The table lists 6 crystals of space group Pm-3m that contain nitrogen together with their degree of spin polarisation near the Fermi level, net spin moment per atom and density of states near the Fermi level. All values were calculated with r2SCAN in VASP 6.6.1. The crystal structures were relaxed beforehand with PBEsol.

| crystal | degree of spin polarisation (%) | net moment per atom (μB) | DOS within 0.2 eV of the Fermi level (states/eV per atom) |
|---|---|---|---|
| Fe4N | 63.43 | 2.12 | 0.58 |
| Mn3ZnN | 22.34 | 1.79 | 0.53 |
| GaFe3N | 58.26 | 1.20 | 0.57 |
| HfCr3N4 | 3.88 | 1.09 | 0.19 |
| GaCo3N | 47.53 | 0.64 | 0.35 |
| Hf3CrN4 | 11.47 | 0.42 | 0.27 |

Compare any two crystals in the table. In most cases, the one with the higher degree of spin polarisation near the Fermi level also has the higher density of states near the Fermi level. GaCo3N and Mn3ZnN run against this tendency. Although GaCo3N has the higher degree of spin polarisation near the Fermi level (47.53 %, compared with 22.34 % for Mn3ZnN), its density of states near the Fermi level of 0.35 states/eV per atom is lower than the 0.53 states/eV per atom of Mn3ZnN. Of all the crystals, Fe4N has the highest density of states near the Fermi level, with 0.58 states/eV per atom. At the other end stands HfCr3N4, with 0.19 states/eV per atom.